Ionisation energy, surface energy, electron affinity and mean nearest-neighbour distance of films that contain sulfur: calculated values

Listed below are the ionisation energy, surface energy, electron affinity and mean nearest-neighbour distance of 14 films that contain sulfur. All values were calculated at the PBEsol level, with VASP used throughout.

| crystal | crystal structure | film | ionisation energy (eV) | surface energy (J/m²) | electron affinity (eV) | mean nearest-neighbour distance (Å) |
|---|---|---|---|---|---|---|
| CoSbS(001) | P2_13 | 5.8 Å | 4.48 | 0.93 | 4.44 | 2.251 |
| NaPrS2(11-20) | R-3m | 6.1 Å | 3.20 | 0.85 | 3.19 | 2.733 |
| Na2CdSnS4(001) | I-42m | 6.6 Å | 6.45 | 0.67 | 5.78 | 2.529 |
| NaBiSeS(11-20) | R3m | 6.1 Å | 4.67 | 0.64 | 3.96 | 2.691 |
| Mg3Se2S(010) | Cmc2_1 | 10.8 Å | 6.25 | 0.50 | 3.54 | 2.449 |
| CuSbS2(100) | Pnma | 12.0 Å | 5.11 | 0.47 | 4.85 | 2.331 |
| Zn2Cd3Se2S3(11-20) | R3m | 6.1 Å | 5.80 | 0.44 | 4.00 | 2.380 |
| CdS(110) | zinc blende | 10.4 Å | 5.95 | 0.43 | 4.40 | 2.484 |
| Cd4HgS5(11-20) | R3m | 6.2 Å | 5.78 | 0.42 | 4.26 | 2.476 |
| Cd3Se2S(10-10) | P-3m1 | 3.4 Å | 4.66 | 0.40 | 4.56 | 2.520 |
| CuAgS(100) | Cmcm | 3.9 Å | 5.40 | 0.34 | 3.04 | 2.217 |
| MgCdTeS(11-20) | P3m1 | 6.5 Å | 5.80 | 0.32 | 3.76 | 2.506 |
| ZnHgSeS(11-20) | P3m1 | 4.1 Å | 5.94 | 0.23 | 3.85 | 2.329 |
| RbInS2(110) | I-42d | 5.2 Å | 4.90 | 0.17 | 2.20 | 2.666 |

For the crystals listed, the ionisation energy does not follow the mean nearest-neighbour distance in any evident way. The mean nearest-neighbour distance of Na2CdSnS4(001), 2.529 Å, is close to that of Cd3Se2S(10-10), 2.520 Å. The ionisation energy, however, is 6.45 eV for Na2CdSnS4(001) and 4.66 eV for Cd3Se2S(10-10).